### Calculated band gap, maximum atomic spin moment and mean nearest-neighbour distance for crystals of space group Fm-3m that contain fluorine

Below you find the band gap, maximum atomic spin moment and mean nearest-neighbour distance of 6 crystals of space group Fm-3m that contain fluorine. None of these values were measured. They were calculated with PBEsol in GPAW 26.7.0.

| crystal | band gap (eV) | max. spin moment of an atom (μB) | mean nearest-neighbour distance (Å) |
|---|---|---|---|
| Rb2MnF6 | 2.57 | 2.7 | 2.085 |
| K2MnF6 | 2.52 | 2.7 | 2.056 |
| Na2MnF6 | 2.40 | 2.7 | 2.010 |
| RbKMn2F6 | 1.06 | 4.5 | 2.285 |
| K2FeAgF6 | 0.34 | 4.1 | 2.204 |
| Na3CeF6 | 0.00 | 0.8 | 2.400 |

Which crystal has the largest mean nearest-neighbour distance? The answer is Na3CeF6, with 2.400 Å. The smallest mean nearest-neighbour distance is found for Na2MnF6, with 2.010 Å. The band gap and the mean nearest-neighbour distance tend to move in opposite directions. Where the band gap is larger, the mean nearest-neighbour distance is usually smaller. A few crystals may not follow this.

Here is one exception. The band gap of Rb2MnF6 is 2.57 eV, and that of Na2MnF6 is 2.40 eV. So Rb2MnF6 has the larger band gap. But the mean nearest-neighbour distance of Rb2MnF6 is larger: 2.085 Å, compared with 2.010 Å for Na2MnF6. Here one element moves down its group: Na2MnF6 2.010 Å, K2MnF6 2.056 Å, Rb2MnF6 2.085 Å. The mean nearest-neighbour distance becomes larger with every step.

Band gaps from PBEsol are usually on the small side. Measurements tend to give larger values.